Mean nearest-neighbour distance and minimum direct gap in a set of crystals that contain scandium

What follows is a table of 11 crystals that contain scandium with their mean nearest-neighbour distance and minimum direct gap. None of the values is measured. All were calculated at the PBE level using VASP. It should be said that such calculations cannot tell us whether each of these crystals can actually be made. Some are known only on paper.

| crystal | structure | mean nearest-neighbour distance (Å) | minimum direct gap (eV) |
|---|---|---|---|
| Y2Sc3Ga2N7 | Imm2 | 2.22 | 0.93 |
| ScAl3N4 | Pmm2 | 1.93 | 2.93 |
| Sc2O3 | R3m | 2.07 | 3.57 |
| Na3ScI4F2 | I4/mmm | 2.60 | 2.65 |
| Sc6AlN7 | Immm | 2.21 | 0.47 |
| YSc6AlN8 | C2/m | 2.19 | 0.18 |
| ScTaO4 | P2/c | 1.97 | 4.05 |
| SrScCuS3 | Cmcm | 2.48 | 1.12 |
| Sc7InN8 | R-3m | 2.26 | 1.11 |
| MgSc2Si2O8 | P-3c1 | 1.73 | 4.87 |
| LaLuSc2O6 | P4/mmm | 2.18 | 2.73 |

- No crystal in the table exceeds Na3ScI4F2 in mean nearest-neighbour distance, which reaches 2.60 Å there, and none falls below MgSc2Si2O8, at 1.73 Å.
- As a rule, though not a strict one, the crystals with a larger minimum direct gap are those with a smaller mean nearest-neighbour distance.
- One exception is Na3ScI4F2 compared with YSc6AlN8. Although the minimum direct gap of Na3ScI4F2 is larger, at 2.65 eV against 0.18 eV, its mean nearest-neighbour distance of 2.60 Å is larger than the 2.19 Å of YSc6AlN8.
- SrScCuS3 and Sc6AlN7 also fail to follow the pattern. The values 1.12 eV and 0.47 eV give SrScCuS3 the larger minimum direct gap, but SrScCuS3 reaches a mean nearest-neighbour distance of 2.48 Å, which is larger than the 2.21 Å of Sc6AlN7.